For each of 13 point defects in crystals that contain sulfur, the table lists the maximum gap near the Fermi level and distance to the site's neighbours. These are computed values, obtained with PBEsol as implemented in CP2K.

| crystal | crystal structure | defect | max. gap near the Fermi level (eV) | mean distance to neighbours (Å) |
|---|---|---|---|---|
| K2Sb4S7 | C2/c | Si-doped, cell of 26 atoms | 0.61 | 2.149 |
| Al2CdS4 | I-4 | 10% Si | 2.59 | 2.161 |
| Sc2CdS4 | spinel | Cu-doped, cell of 28 atoms | 0.61 | 2.332 |
| CuSbS2 | Pnma | 12.5% Zn | 0.29 | 2.333 |
| CuInS2 | I-42d | 25% Li | 0.30 | 2.400 |
| WMoTeS3 | – | 16.7% Ta, sheet | 1.39 | 2.424 |
| AlAgS2 | P3m1 | 5.56% Se | 1.54 | 2.503 |
| Ge4Se3S | – | P-doped, sheet, cell of 32 atoms | 0.72 | 2.547 |
| BaAg2S2 | C2/m | 8.33% As, −3% biaxial strain in the (10-10) plane | 0.47 | 2.595 |
| CdS | wurtzite | Ca-doped, cell of 36 atoms | 1.11 | 2.683 |
| SnS2 | Fd-3m | Cl-doped, cell of 24 atoms | 0.93 | 2.813 |
| Pb2SeS | R-3m | 25% P | 0.23 | 2.953 |
| TlBS3 | P2_1/c | 12.5% Si | 0.90 | 3.116 |

The largest maximum gap near the Fermi level in the table belongs to Al2CdS4 with 10% Si, at 2.59 eV. The smallest belongs to Pb2SeS with 25% P, at 0.23 eV. For this set of crystals, the maximum gap near the Fermi level and the distance to the site's neighbours appear to vary independently of each other. If we separate the 3 crystals that contain cadmium from the rest, their mean maximum gap near the Fermi level is 1.44 eV, against 0.74 eV for the rest.